# Net spin moment per atom and surface energy of films with (11-20) faces that contain tellurium

Below are the net spin moment per atom and surface energy of 7 films with (11-20) faces that contain tellurium, all computed with PBEsol using VASP.

| crystal | crystal structure | film | net moment per atom (μB) | surface energy (J/m²) |
|---|---|---|---|---|
| MnTe(11-20) | NiAs type | 4.1 Å | 2.12 | 0.4 |
| CrTe(11-20) | NiAs type | 4.0 Å | 1.71 | 0.5 |
| MnHgTe2(11-20) | R3m | 9.1 Å | 1.24 | 0.3 |
| Cr2Te3(11-20) | R-3 | 6.8 Å | 1.20 | 0.6 |
| MnNiTe2(11-20) | R-3m | 5.7 Å | 0.88 | 0.7 |
| Fe2TeSe(11-20) | P-6m2 | 5.8 Å | 0.82 | 0.8 |
| Mn2TeSe(11-20) | R3m | 8.5 Å | 2.45 | 0.4 |

Crystals with a larger net spin moment per atom mostly have a lower surface energy. MnTe(11-20) and MnHgTe2(11-20) are an exception. With 2.12 μB against 1.24 μB, MnTe(11-20) has the larger net spin moment per atom, yet its surface energy of 0.4 J/m² is higher than the 0.3 J/m² of MnHgTe2(11-20). The largest net spin moment per atom belongs to Mn2TeSe(11-20) at 2.45 μB, the smallest net spin moment per atom to Fe2TeSe(11-20) at 0.82 μB.